## Calculated volume per atom, effective electron mass and band gap of crystals of three elements

Using the unnamed code with r2SCAN+D4, I obtained volume per atom, effective electron mass and band gap for 11 crystals of three elements. These are listed in the table. The mean atomic mass is not a result of the calculations. It follows directly from the formula.

<table>
<tr><th>crystal</th><th>structure</th><th>mean atomic mass (u)</th><th>volume per atom (Å³)</th><th>electron mass (mₑ)</th><th>band gap (eV)</th></tr>
<tr><td>B3PN2</td><td>Cmc2_1</td><td>15.2</td><td>7.636</td><td>0.38</td><td>3.3</td></tr>
<tr><td>B2PN</td><td>Amm2</td><td>16.7</td><td>12.621</td><td>0.48</td><td>1.1</td></tr>
<tr><td>KBeN</td><td>Cmce</td><td>20.7</td><td>13.382</td><td>0.61</td><td>2.0</td></tr>
<tr><td>CaMg5N4</td><td>C2</td><td>21.8</td><td>12.797</td><td>0.21</td><td>1.7</td></tr>
<tr><td>Ca3Mg3N4</td><td>C2</td><td>24.9</td><td>14.980</td><td>0.21</td><td>1.2</td></tr>
<tr><td>MgIn2O4</td><td>spinel</td><td>45.4</td><td>12.685</td><td>0.28</td><td>2.6</td></tr>
<tr><td>Ga3InSe4</td><td>P2_1/m</td><td>80.0</td><td>25.947</td><td>0.14</td><td>1.2</td></tr>
<tr><td>AgAuO</td><td>Cmme</td><td>106.9</td><td>17.387</td><td>0.49</td><td>0.8</td></tr>
<tr><td>MgCdI4</td><td>C2/m</td><td>107.4</td><td>35.848</td><td>0.52</td><td>2.7</td></tr>
<tr><td>Bi4SeS5</td><td>Pm</td><td>107.5</td><td>26.879</td><td>0.22</td><td>1.0</td></tr>
<tr><td>Bi4Se3S3</td><td>P2/m</td><td>116.9</td><td>27.904</td><td>0.20</td><td>0.8</td></tr>
</table>

The largest volume per atom in the table belongs to MgCdI4 (35.848 Å³), the smallest to B3PN2 (7.636 Å³). In most cases I see a larger volume per atom go along with a higher mean atomic mass. An exception is MgIn2O4: its mean atomic mass (45.4 u) is higher than that of KBeN (20.7 u), yet its volume per atom (12.685 Å³) is smaller than that of KBeN (13.382 Å³). The mean atomic mass hardly separates AgAuO from MgCdI4 (106.9 u against 107.4 u). The volume per atom, however, does: 17.387 Å³ for AgAuO, 35.848 Å³ for MgCdI4.